# Young's modulus, formation energy, Debye temperature and elastic constant C11 of crystals that contain silicon

For 11 crystals that contain silicon, the Young's modulus, formation energy, Debye temperature and elastic constant C11 were calculated with PET-OMat-S in UPET 0.3.1 and are given in the table.

```
crystal        structure  Young's modulus (GPa)  formation energy (eV/atom)  elastic Debye temperature (K)  C11 (GPa)
Hf2TaSiC2           P3m1                    304                     -0.8129                          443.4        339
Zr2WSi2           P4/mbm                    280                     -0.7409                          478.3        332
Hf2NiRuSi2          R-3m                    119                     -0.3502                          284.4        173
Nb3Co2NiSi3         P3m1                    161                     -0.3136                          409.2        256
PdIrSi2           P4/mmm                     39                     -0.2593                          157.9        217
LiFe3Co3SiGe3        R3m                    192                     -0.2337                          458.7        271
Mn4Co2SiSn         P-4m2                    223                     -0.1686                          465.2        328
HfW2Si3Ge3          I4mm                    271                     -0.1634                          437.1        253
Si4GeC5              R3m                    405                     -0.1270                         1005.8        453
Hf3Ta2Si        P6_3/mmc                    151                      0.0491                          260.3        201
VMoSi2C4            P3m1                    220                      0.0711                          631.7        328
```

The tendency is clear but not strict: a higher elastic constant C11 usually means a higher Young's modulus. The tendency fails for LiFe3Co3SiGe3 and HfW2Si3Ge3. Although LiFe3Co3SiGe3 has the higher elastic constant C11 (271 GPa against 253 GPa), its Young's modulus is lower (192 GPa against 271 GPa). Averaged over the 3 crystals that contain carbon, the elastic constant C11 is 373 GPa. For the remaining crystals it is 254 GPa.